We calculate the effective electron mass and minimum direct gap of 12 crystals of three elements with PBE+U, using VASP, and collect the results in the table below. The crystal structures stem from an earlier relaxation with PBEsol. The mean atomic mass does not come from the calculations. It follows from the formula.

```
crystal	structure	electron mass (mₑ)	mean atomic mass (u)	minimum direct gap (eV)
Ca3ZnF8	Cmmm	0.597	28.13	6.310
Zr3HfO8	Cm	2.432	48.35	4.766
HfZnO3	R32	0.379	58.37	3.912
Mg3Zn2O5	C2/m	0.294	28.37	3.570
ScIn3O6	R3	0.275	48.54	2.378
YIn3O6	R3	0.261	52.94	2.203
GaIn3O6	R3	0.172	51.02	1.566
CdZnS2	P3m1	0.162	60.48	1.489
Cu2Ag3Cl5	C2/m	0.394	62.80	1.383
W3MoO12	P4	0.278	52.47	0.993
W3MoS12	P4	0.384	64.51	0.899
W3MoSe12	P4	0.310	99.70	0.397
```

The largest value of the minimum direct gap belongs to Ca3ZnF8 (6.310 eV) and the smallest to W3MoSe12 (0.397 eV). Crystals with a higher mean atomic mass mostly have a smaller minimum direct gap. A comparison of HfZnO3 and GaIn3O6 runs against this tendency. HfZnO3 has the higher mean atomic mass of the two (58.37 u against 51.02 u), while its minimum direct gap (3.912 eV) is larger than that of GaIn3O6 (1.566 eV). Another exception concerns CdZnS2 and W3MoO12. The mean atomic mass of CdZnS2 reaches 60.48 u, while that of W3MoO12 is 52.47 u, but the minimum direct gap of CdZnS2 is larger at 1.489 eV compared with 0.993 eV for W3MoO12. The 3 crystals that contain molybdenum have a mean minimum direct gap of 0.763 eV, and the others have one of 3.064 eV.